We report the volumes per atom of 14 crystals with the spinel structure, calculated at the SevenNet-0 level with SevenNet 0.13.0. Mean atomic mass is derived from composition, not from the calculations.

```
crystal,mean atomic mass (u),volume per atom (Å³)
In2CdS4,67,23.936
In2NiS4,60,21.127
In2CuO4,51,13.105
Sc2CdS4,47,22.688
ZnCr2S4,43,18.066
Al2CdS4,42,19.949
Ti2CuS4,41,17.976
Ga2CuO4,38,10.745
Cr2CuO4,33,10.764
CdAl2O4,33,10.856
Cr2NiO4,32,10.871
V2CoO4,32,11.177
MnCr2O4,32,11.346
Al2CuO4,26,9.711
```

Among all entries, In2CdS4 has the largest volume per atom at 23.936 Å³, while Al2CuO4 has the smallest at 9.711 Å³. A higher mean atomic mass mostly goes with a larger volume per atom, though not in every case. Compared with V2CoO4, Ga2CuO4 has a higher mean atomic mass (38 u versus 32 u) and yet a smaller volume per atom (10.745 Å³ versus 11.177 Å³).